## Crystals of four elements: maximum zone-centre phonon frequency without LO shift and transverse speed of sound

For this part of the report, 11 crystals of four elements were calculated with MACE-MPA-0 in MACE, and their maximum zone-centre phonon frequency without LO shift and transverse speed of sound are given in the table. The column with the mean atomic mass was added from the formulas and was not an output of the calculations.

```
crystal            max. phonon at Γ, no LO shift (cm⁻¹)  mean atomic mass (u)  transverse speed of sound (km/s)
CsSbH2O4 (P2_1)                                    2522                 40.09                               1.4
Li2TaNbO6 (Amm2)                                    821                 38.37                               2.0
Y2TaNbO8 (Pnc2)                                     805                 48.30                               2.9
Zr3HfTi2N6 (Amm2)                                   568                 52.66                               4.1
Mg3Si2GeP6 (P31m)                                   484                 32.30                               2.6
ZrTi2MoSi4 (C2/m)                                   391                 49.41                               3.3
Al3NiCuRu (P3m1)                                    334                 50.71                               3.0
In4SbAs2P (Pmm2)                                    283                 95.23                               2.0
MgZnHg2Se4 (Pmm2)                                   280                100.84                               1.6
GaInTeSe (C2)                                       221                 97.78                               1.4
SrEuTeSe (R3m)                                      133                111.54                               2.1
```

The highest maximum zone-centre phonon frequency without LO shift in the table was found for CsSbH2O4, at 2522 cm⁻¹, while the lowest maximum zone-centre phonon frequency without LO shift was that of SrEuTeSe, at 133 cm⁻¹. When the crystals were compared, those with a higher mean atomic mass mostly had a lower maximum zone-centre phonon frequency without LO shift. CsSbH2O4 and Mg3Si2GeP6 went against this. With 40.09 u, CsSbH2O4 had a higher mean atomic mass than Mg3Si2GeP6, which had 32.30 u. Even so, the maximum zone-centre phonon frequency without LO shift of CsSbH2O4, 2522 cm⁻¹, was higher than that of Mg3Si2GeP6, 484 cm⁻¹. Splitting the table into the 3 crystals that contain oxygen and the rest gave a mean maximum zone-centre phonon frequency without LO shift of 1383 cm⁻¹ for the first group and 337 cm⁻¹ for the second. Calculations like these said nothing about whether the crystals can all be made. Some of them have never been more than paper structures.